The table contains 13 point defects in crystals that contain selenium together with their change in volume per atom and distance to the site's neighbours, which were calculated with PBE in CP2K.

| crystal | crystal structure | defect | change in volume (%) | mean distance to neighbours (Å) |
|---|---|---|---|---|
| Cu2SeO | P-4m2 | 25% F | 2.311 | 2.1272 |
| Zn4Te2SeS | Amm2 | 6.25% Cu | −0.850 | 2.5142 |
| Hg5Te3Se2 | Imm2 | 20% Al | −1.248 | 2.6022 |
| Cd3Te2Se | P31m | 25% As | −3.928 | 2.6336 |
| Sn4Se3S5 | R3m | 25% Sb | −0.114 | 2.7364 |
| Ti6SeS5 | P-6m2 | 20% Te | 6.843 | 2.7826 |
| Cd2Pb2Se3S | Pm | 12.5% Ga | −0.618 | 2.8255 |
| GaAgSe2 | I-42d | 25% Pb | 5.960 | 2.8369 |
| Cd2SeS | P4/mmm | 12.5% As | 1.055 | 2.8598 |
| HgCdSe2 | Pmn2_1 | 12.5% Bi | 3.350 | 2.8772 |
| Zn3Hg3TeSe5 | P3m1 | 20% Bi | 3.254 | 2.9440 |
| SnPb4Se5 | R-3m | 8.33% Sb | −0.399 | 2.9774 |
| PbSe | rock salt | 12.5% Ag | −3.918 | 2.9888 |

The distance to the site's neighbours ranged from 2.1272 Å for Cu2SeO with 25% F to 2.9888 Å for PbSe with 12.5% Ag. Within this set of crystals, change in volume per atom and distance to the site's neighbours showed no clear connection.